Let me start with what is in the table: 8 crystals that contain fluorine and their minimum optical phonon frequency and minimum direct gap, each value from a SIESTA calculation with WC.

\begin{tabular}{lrrr}
\hline
crystal & structure & min. optical phonon at Γ (cm⁻¹) & minimum direct gap (eV) \\
\hline
BaSrF4 & P4/mmm & 109 & 6.877 \\
CsCaF3 & cubic perovskite & 94 & 7.229 \\
Li2AgF3 & P6\_3/mcm & 59 & 1.933 \\
MgF2 & rutile & 52 & 6.737 \\
BaGeF6 & R-3m & 51 & 5.348 \\
CsHfTlF6 & P3m1 & 34 & 5.933 \\
CsCu2F3 & Cmcm & -29 & 1.130 \\
Cs2BrF & Heusler & -65 & 4.867 \\
\hline
\end{tabular}

Broadly, crystals with a higher minimum optical phonon frequency also have a larger minimum direct gap, though not every pair follows this. Not every pair fits. With 59 cm⁻¹, Li2AgF3 has a higher minimum optical phonon frequency than CsHfTlF6 (34 cm⁻¹), and still its minimum direct gap of 1.933 eV is smaller than that of CsHfTlF6, 5.933 eV. Nothing in the table has a minimum direct gap above that of CsCaF3, 7.229 eV, or below that of CsCu2F3, 1.130 eV. Here's how to read the minus signs in the frequency column: each one marks an imaginary phonon frequency. Where those show up, the structure isn't stable in the form we computed.